## Table of band gaps for crystals of space group C2/m that contain oxygen

We have now calculated the band gaps for 13 crystals of space group C2/m that contain oxygen, using TPSS in VASP, and the results are collected in the table. The crystal structures were relaxed beforehand with r2SCAN. The mean atomic mass in the table follows from the formula alone, so no calculation was needed for it.

```json
[
  {"crystal": "TiGe3O8", "band gap (eV)": 1.890, "mean atomic mass (u)": 32.81},
  {"crystal": "BaBiO3", "band gap (eV)": 0.145, "mean atomic mass (u)": 78.86},
  {"crystal": "Mg2Zn2SiSnO8", "band gap (eV)": 2.120, "mean atomic mass (u)": 32.44},
  {"crystal": "Mg3Zn2O5", "band gap (eV)": 2.864, "mean atomic mass (u)": 28.37},
  {"crystal": "CdSnO3", "band gap (eV)": 0.898, "mean atomic mass (u)": 55.82},
  {"crystal": "Ti3WO8", "band gap (eV)": 0.000, "mean atomic mass (u)": 37.95},
  {"crystal": "Li2VMoO4", "band gap (eV)": 0.000, "mean atomic mass (u)": 28.10},
  {"crystal": "Mg2Mn3O8", "band gap (eV)": 1.080, "mean atomic mass (u)": 26.26},
  {"crystal": "HfGe3O8", "band gap (eV)": 2.249, "mean atomic mass (u)": 43.70},
  {"crystal": "HfMoAs2O2", "band gap (eV)": 0.000, "mean atomic mass (u)": 76.05},
  {"crystal": "V3MoO8", "band gap (eV)": 0.000, "mean atomic mass (u)": 31.40},
  {"crystal": "LaYO3", "band gap (eV)": 4.055, "mean atomic mass (u)": 55.16},
  {"crystal": "Ge3SnO8", "band gap (eV)": 1.530, "mean atomic mass (u)": 38.72}
]
```

The mean band gap is 0.000 eV among the 3 crystals that contain molybdenum and 1.683 eV among those that don't. We see no clear relation between the band gap and the mean atomic mass in this table.